In this section I turn to 17 crystals that contain tungsten. Their density of states near the Fermi level and formation energy, as listed below, come from calculations with PBEsol that I carried out in CP2K.

```
crystal            structure  DOS within 0.2 eV of the Fermi level (states/eV per atom)  formation energy (eV/atom)
LiWO3       cubic perovskite                                                        0.2                      -2.204
GaW3N                  Pm-3m                                                        0.5                      -0.001
PtW2Ge5               P4/mmm                                                        0.7                       0.433
WSb2                    Pnnm                                                        0.8                       0.483
Ta6W                    Fmmm                                                        1.2                      -0.009
TiTa2W2C5             I4/mmm                                                        0.4                      -0.496
TaNbW2Mo2               Amm2                                                        0.5                      -0.072
NbW3                  P4/mmm                                                        0.4                      -0.038
TaWSi2C4                P3m1                                                        0.4                       0.132
TaW2Si3Ge3              I4mm                                                        0.2                      -0.220
TiWO4                   Imm2                                                        0.3                      -2.362
Ti4WC5                  R-3m                                                        0.2                      -0.789
ZrWTe8                  P422                                                        0.3                      -0.342
KWO3        cubic perovskite                                                        0.2                      -2.302
WGe2                  I4/mmm                                                        0.3                       0.021
TaWMo3P5                P3m1                                                        0.4                      -0.756
WSeO6                   Pmm2                                                        0.4                      -1.167
```

A higher density of states near the Fermi level goes, in most cases, with a higher formation energy. I note an exception in WSeO6 and TaW2Si3Ge3. Although WSeO6 has a higher density of states near the Fermi level (0.4 states/eV per atom) than TaW2Si3Ge3 (0.2 states/eV per atom), its formation energy of -1.167 eV/atom is lower than the -0.220 eV/atom found for TaW2Si3Ge3. The highest formation energy in the table belongs to WSb2 and the lowest to TiWO4.